Below are the calculated gap between filled and empty levels and maximum atomic spin moment of 9 point defects in crystals that contain iodine. The calculations used r2SCAN+D3(BJ) as implemented in GPAW.

| crystal | crystal structure | defect | gap between filled and empty levels (eV) | max. spin moment of an atom (μB) |
|---|---|---|---|---|
| BaI2 | Pnma | 12.5% Se | 1.05 | 0.338 |
| BiTeI | P3m1 | Bi vacancy, cell of 26 atoms | 0.00 | 0.326 |
| SbSI | Pnma | Se-doped, cell of 24 atoms | 0.16 | 0.286 |
| BiIO | P4/nmm | Sn-doped, cell of 24 atoms | 0.28 | 0.267 |
| TaI2Cl2 | Immm | Cu interstitial, cell of 31 atoms | 0.15 | 0.252 |
| Cd2I3Cl | R-3m | Cd vacancy (next to 2 Cl and 4 I), cell of 23 atoms | 0.00 | 0.250 |
| Mg3ICl5 | P31m | Cu interstitial, cell of 28 atoms | 0.87 | 0.205 |
| SbI3Cl8 | P-1 | 16.7% Se | 0.37 | 0.184 |
| BiSI | Pnma | Bi-on-S antisite, cell of 24 atoms | 0.20 | 0.132 |

Of all the entries, BaI2 with 12.5% Se reaches the largest maximum atomic spin moment and the Bi-on-S antisite in BiSI the smallest, with 0.338 μB and 0.132 μB respectively. Within this set, there is no evident tendency linking maximum atomic spin moment with gap between filled and empty levels.